## Crystals that contain bismuth: mean nearest-neighbour distance and degree of spin polarisation near the Fermi level

This entry collects mean nearest-neighbour distance and degree of spin polarisation near the Fermi level of 6 crystals that contain bismuth. We calculated everything with PBEsol, using VASP. Mean atomic mass comes straight from the formula, not from the calculations.

```
crystal                mean atomic mass (u)  mean nearest-neighbour distance (Å)  degree of spin polarisation (%)
TiFeBi2O6 (C2/m)                      61.77                                2.005                             54.2
LaRuBi2O6 (R3)                        75.39                                2.138                             93.5
Mn3Cu3BiSb2 (P3m1)                    89.77                                2.586                             29.9
VCrBi2 (P-3m1)                       130.22                                2.788                             57.2
LiTbBi (half-Heusler)                124.95                                2.869                             90.9
BaCaMn2Bi4 (P4mm)                    140.40                                3.051                             15.3
```

Mean nearest-neighbour distance and mean atomic mass tend to go up together here: where the mean nearest-neighbour distance is larger, the mean atomic mass is mostly higher as well. Not every pair follows it. For LiTbBi the mean nearest-neighbour distance is 2.869 Å and for VCrBi2 it is 2.788 Å, but the mean atomic mass of LiTbBi (124.95 u) is lower than that of VCrBi2 (130.22 u). BaCaMn2Bi4 comes out with the largest mean nearest-neighbour distance, 3.051 Å. The smallest mean nearest-neighbour distance belongs to TiFeBi2O6, at 2.005 Å.